Here we compare 11 crystals with the zinc-blende structure. We calculate their volume per atom, elastic constant C44, bulk modulus and elastic constant C11 with PET-OMat-S, using UPET 0.3.1.

```
crystal,volume per atom (Å³),C44 (GPa),bulk modulus (GPa),C11 (GPa)
AgI,36.40,8.58,26.26,30
GaAs,23.83,48.30,58.96,95
SiPb,31.25,34.39,39.95,66
ZnO,12.40,63.38,128.11,157
HgTe,37.08,24.22,35.80,50
SnC,16.41,113.17,118.84,199
NaI,46.01,2.88,10.81,12
GaP,20.87,63.02,75.05,122
BAs,13.98,136.43,127.53,257
GaN,11.76,146.19,165.53,253
NiN,10.05,28.89,207.84,220
```

- Crystals with a higher bulk modulus mostly have a smaller volume per atom.
- The tendency fails for HgTe against AgI: the bulk modulus of HgTe is higher (35.80 GPa versus 26.26 GPa), and still its volume per atom is larger (37.08 Å³ versus 36.40 Å³).
- Of all entries, NaI shows the largest volume per atom (46.01 Å³), while NiN shows the smallest volume per atom (10.05 Å³).